Below are 16 crystals that contain indium with their density, volume per atom and formation energy. The values come from calculations with PET-MAD-S 1.6, run in UPET 0.3.1. The mean atomic mass is fixed by the formula. It is not an output of the calculations.

| crystal | structure | density (g/cm³) | volume per atom (Å³) | formation energy (eV/atom) | mean atomic mass (u) |
|---|---|---|---|---|---|
| Al2InN3 | P3m1 | 4.83 | 12.075 | -1.0219 | 35.13 |
| AlIn2BN4 | I-42m | 5.95 | 11.289 | -0.4668 | 40.43 |
| ScGa2InN4 | P3m1 | 5.60 | 13.168 | -0.7741 | 44.41 |
| Y2ScIn3N6 | Pm | 5.89 | 15.293 | -0.9840 | 54.27 |
| Y3InN4 | C2/m | 6.40 | 14.183 | -1.5010 | 54.70 |
| AlIn2AsN2 | P3m1 | 5.67 | 17.541 | -0.2026 | 59.93 |
| LiIn | CsCl type | 5.29 | 19.115 | -0.3409 | 60.88 |
| Al3InCd2Se8 | C2 | 4.68 | 26.696 | -0.9162 | 75.17 |
| AlIn3As4 | P-43m | 5.18 | 26.912 | -0.4281 | 83.89 |
| NaIn2 | P6_3/mmc | 5.34 | 26.173 | -0.2480 | 84.21 |
| AlInSbAs | Pm | 4.89 | 28.708 | -0.3256 | 84.62 |
| Y2GaIn2As | Amm2 | 6.57 | 23.257 | -0.7242 | 92.02 |
| GaIn3Sb3N | Amm2 | 5.93 | 27.767 | -0.0295 | 99.18 |
| GaInSb2 | F-43m | 5.55 | 32.014 | -0.2140 | 107.02 |
| GaIn4Sb5 | Cm | 5.61 | 33.696 | -0.2312 | 113.78 |
| In3Au2Pd | R3m | 10.54 | 22.182 | -0.2477 | 140.80 |

Most pairs of crystals follow one pattern. The one with the higher formation energy also has the higher mean atomic mass. An exception is AlIn2AsN2. It has a higher formation energy than Y2GaIn2As (-0.2026 eV/atom and -0.7242 eV/atom), yet a lower mean atomic mass (59.93 u and 92.02 u). AlIn2BN4 against Y3InN4 is a further exception. For AlIn2BN4 the formation energy is -0.4668 eV/atom, for Y3InN4 it is -1.5010 eV/atom, so AlIn2BN4 has the higher formation energy. The mean atomic mass of AlIn2BN4 is 40.43 u, which is lower than 54.70 u. Averaged over the 3 crystals that contain yttrium, the formation energy is -1.0697 eV/atom. For the others it is -0.4190 eV/atom. The formation energy is highest for GaIn3Sb3N (-0.0295 eV/atom) and lowest for Y3InN4 (-1.5010 eV/atom). For formation energy, NaIn2 and In3Au2Pd are close, at -0.2480 eV/atom and -0.2477 eV/atom. For mean atomic mass they are far apart, at 84.21 u and 140.80 u.